Using FLEUR MaX-R8.1 with PBE, Fermi velocity and density of states near the Fermi level were calculated for 12 crystals of space group P-6m2. The table gives the results.

```
crystal  mean Fermi velocity (×10⁵ m/s)  DOS within 0.2 eV of the Fermi level (states/eV per atom)
InCo2Sb                            4.16                                                      0.786
Cd2Bi                              9.36                                                      0.468
AlCo2Ag                            2.15                                                      1.170
CoCuPt2                            3.58                                                      1.024
HfTaN2                             3.54                                                      0.485
Co3Ru                              2.83                                                      1.189
ZrNbN2                             4.20                                                      0.389
AgAu2Sn                           11.08                                                      0.314
AgAu2Sb                           10.69                                                      0.325
GaIr2Bi                            6.07                                                      0.451
Co3Cu                              2.72                                                      1.032
VWC2                               4.61                                                      0.525
```

In general, the Fermi velocity falls as the density of states near the Fermi level rises, with a few departures. Compare InCo2Sb with HfTaN2. The density of states near the Fermi level of InCo2Sb is 0.786 states/eV per atom, that of HfTaN2 0.485 states/eV per atom, and yet the Fermi velocity of InCo2Sb (4.16 ×10⁵ m/s) is higher than that of HfTaN2 (3.54 ×10⁵ m/s). Between AlCo2Ag (2.15 ×10⁵ m/s) and AgAu2Sn (11.08 ×10⁵ m/s) lies the whole spread of Fermi velocity in this table.